Films with (100) faces compared by band gap, ionisation energy and electron affinity

The table below lists the band gap, ionisation energy and electron affinity of 9 films with (100) faces. I calculate all values with WC in SIESTA. These values use structures that I first relax with r2SCAN.

```
crystal          crystal structure    film  band gap (eV)  ionisation energy (eV)  electron affinity (eV)
Mg4ZnO5(100)                  C2/m  17.2 Å            0.3                    4.08                    3.76
GaIn4As5(100)                  I-4  14.2 Å            0.8                    4.52                    3.71
Sr2GaSbO6(100)                I4/m   5.5 Å            2.0                    4.98                    2.99
In3As2P(100)                  Imm2   6.4 Å            0.6                    5.00                    4.44
Ga5As3P2(100)                 Imm2   7.9 Å            1.1                    5.03                    3.92
AlIn2SbAs2(100)               Imm2   4.3 Å            1.4                    5.07                    3.63
CsAuBr3(100)                I4/mmm   3.8 Å            0.3                    5.49                    5.20
Cd6TeS5(100)                    C2  18.9 Å            1.2                    5.56                    4.36
MgCd2S3(100)                Pmn2_1   6.1 Å            2.4                    6.01                    3.64
```

On the whole, the band gap falls as the electron affinity rises: where the electron affinity is larger, the band gap tends to be smaller. Against this tendency, Cd6TeS5(100) has a larger electron affinity than Mg4ZnO5(100) (4.36 eV against 3.76 eV) and yet a larger band gap (1.2 eV against 0.3 eV). The mean electron affinity is 3.54 eV among the crystals that contain gallium (there are 3) and 4.17 eV among the others.